The table lists the density of states near the Fermi level and Fermi velocity of 6 crystals of four elements, which we calculate with LDA in SIESTA. The crystal structures come from an earlier relaxation with PBEsol.

```
crystal,structure,DOS within 0.2 eV of the Fermi level (states/eV per atom),mean Fermi velocity (×10⁵ m/s)
CrWCN,P3m1,0.508,3.60
MgZrAlRu,F-43m,0.737,3.44
TiCoNiRu,F-43m,1.010,1.52
NiPtSiGe,P4mm,0.272,6.06
NbMoCN,P3m1,0.298,3.48
NbFeCoSi,F-43m,0.399,2.41
```

NiPtSiGe gives the lowest density of states near the Fermi level we find in this table, 0.272 states/eV per atom, while TiCoNiRu gives the highest density of states near the Fermi level, 1.010 states/eV per atom. We see density of states near the Fermi level and Fermi velocity move in opposite directions in most rows: a crystal with a higher density of states near the Fermi level usually has a lower Fermi velocity. CrWCN and NbMoCN go against this tendency. The density of states near the Fermi level of CrWCN is higher (0.508 states/eV per atom against 0.298 states/eV per atom), yet its Fermi velocity is higher (3.60 ×10⁵ m/s against 3.48 ×10⁵ m/s).